The table below gives the band gaps of 12 crystals of three elements, as calculated with HSEsol in VASP. The crystal structures had been relaxed with r2SCAN before these calculations were made. The mean atomic mass is not a result of the calculations but follows directly from the formula.

```
crystal,band gap (eV),mean atomic mass (u)
ScAl3N4 (Pm-3m),3.33,22.74
Mg4CdO5 (I-4m2),3.26,28.96
ZnGeO3 (R-3),4.32,37.20
HfTi3O8 (C2/m),3.36,37.51
LaSc3S6 (Imm2),1.87,46.61
GaCuS2 (Ama2),0.64,49.35
Al2SbP (P3m1),0.91,51.67
CdGeP2 (I-42d),1.60,61.75
CuAg3Br4 (Pm-3m),1.68,88.35
TiGaAu (half-Heusler),0.96,104.85
YNiBi (half-Heusler),0.31,118.86
Pb3Te2Se (C2/m),0.98,159.30
```

A tendency can be seen for the band gap to be smaller where the mean atomic mass is higher. This does not hold for CuAg3Br4 and GaCuS2. The mean atomic mass of CuAg3Br4 is higher (88.35 u against 49.35 u), but its band gap is larger, at 1.68 eV against 0.64 eV. The largest band gap in the table is found for ZnGeO3 (4.32 eV), and the smallest for YNiBi (0.31 eV). Averaged over the 3 crystals that contain oxygen, the band gap comes to 3.65 eV. The other crystals give a mean of 1.36 eV.